# Calculated Debye temperature, longitudinal speed of sound and shear modulus of crystals that contain tungsten

Listed below are the Debye temperature, longitudinal speed of sound and shear modulus of 9 crystals that contain tungsten, as calculated with EAM using LAMMPS.

```
crystal  structure  elastic Debye temperature (K)  longitudinal speed of sound (km/s)  shear modulus (GPa)
Ta2PtW        Ama2                            270                                 4.3                   77
Ta3W         Fm-3m                            281                                 4.3                   83
TaW           Cmmm                            313                                 4.6                  105
TiTa2W3       P2/m                            323                                 4.7                   98
Ta3W5         Pmmm                            329                                 4.8                  117
Ti2W5         C2/m                            368                                 5.1                  117
W4Mo3         Fmm2                            404                                 5.6                  143
WMo         P4/mmm                            407                                 5.7                  139
W2Mo5         C2/m                            428                                 6.1                  133
```

In general, a higher Debye temperature is accompanied by a higher longitudinal speed of sound. Averaged over the 3 crystals that contain molybdenum, the longitudinal speed of sound is 5.8 km/s. For the other crystals, the average is 4.6 km/s.